Here we have 8 crystals that contain bromine. Their band gaps were computed with TASK, using GPAW 26.7.0. The structures used here had already been relaxed with PBEsol. The formula alone gives the mean atomic mass, so that column does not depend on the calculations.

| crystal | band gap (eV) | mean atomic mass (u) |
|---|---|---|
| TlBr (rock salt) | 3.704 | 142 |
| PbBr2 (Pnma) | 4.565 | 122 |
| CsPbBr3 (cubic perovskite) | 2.765 | 116 |
| LiPbBr3 (cubic perovskite) | 2.696 | 91 |
| SrCdAsBr (Pmm2) | 0.802 | 89 |
| In4BrCl3 (P4/mmm) | 1.969 | 81 |
| CuBr (zinc blende) | 1.707 | 72 |
| K2IBr (P4/mmm) | 7.397 | 71 |

In this table, the mean atomic mass and the band gap show no clear relation to each other. CuBr and K2IBr have nearly the same mean atomic mass (72 u and 71 u), but clearly different band gaps: 1.707 eV against 7.397 eV.